Computed surface energy and mean nearest-neighbour distance of films that contain tellurium

This table gives the surface energy and mean nearest-neighbour distance of 10 films that contain tellurium. The values come from PET-OMat-S calculations run in UPET.

```
crystal          crystal structure    film  surface energy (J/m²)  mean nearest-neighbour distance (Å)
Na2Te(110)            antifluorite  12.9 Å                   0.26                               3.1162
Pb3TeSe2(110)               I4/mmm   6.2 Å                   0.08                               2.8992
CrGeTe2(100)                  Pnnm  13.6 Å                   0.24                               2.8142
CdPbTeSe(11-20)                R3m   6.4 Å                   0.15                               2.7803
MgTe(10-10)               wurtzite  11.9 Å                   0.28                               2.7641
GaTlTeSe(100)               P4/mbm   4.2 Å                   0.15                               2.7247
RuTe2(010)                    Pnnm  16.0 Å                   0.84                               2.6129
Zn5TeSeS3(100)                Imm2   7.9 Å                   0.30                               2.3674
Cu2GeTeS2(100)                Imm2   5.9 Å                   0.32                               2.3078
CdSiTeC(11-20)                 R3m   7.8 Å                   0.38                               2.0814
```

The largest mean nearest-neighbour distance in the table belongs to Na2Te(110), at 3.1162 Å. The smallest belongs to CdSiTeC(11-20), at 2.0814 Å. The surface energy and the mean nearest-neighbour distance tend to move in opposite directions. Where the surface energy is higher, the mean nearest-neighbour distance is mostly smaller. Na2Te(110) and CdPbTeSe(11-20) go against this tendency. Na2Te(110) has the higher surface energy of the two (0.26 J/m² against 0.15 J/m²). Yet its mean nearest-neighbour distance is larger (3.1162 Å against 2.7803 Å).